**Crystals with the cubic perovskite structure: volume per atom and effective hole mass**

The values of volume per atom and effective hole mass in this table are calculated, not measured. They come from r2SCAN runs in GPAW for 15 crystals with the cubic perovskite structure.

```
crystal  volume per atom (Å³)  hole mass (mₑ)
NaGeI3                 39.924           0.032
RbGeI3                 41.715           0.042
KGeI3                  41.275           0.045
CsGeI3                 41.703           0.051
CsSnBr3                39.833           0.062
NaPbI3                 50.408           0.141
KPbBr3                 41.388           0.165
CsPbCl3                36.457           0.208
HfSnO3                 14.019           0.420
LiCdCl3                27.357           0.576
YAlO3                  10.027           0.760
CsCaH3                 19.539           0.960
NaCaBr3                36.030           1.432
CaLiBr3                35.922           1.434
AgNbO3                 12.349           1.579
```

The volume per atom ranges from 10.027 Å³ for YAlO3 to 50.408 Å³ for NaPbI3. In this table, the volume per atom tends to be smaller where the effective hole mass is larger. NaPbI3 has a larger effective hole mass than NaGeI3, at 0.141 mₑ against 0.032 mₑ. Yet its volume per atom is larger, at 50.408 Å³ against 39.924 Å³. The mean volume per atom is 12.132 Å³ for the 3 crystals that contain oxygen. It is 37.629 Å³ for the remaining ones.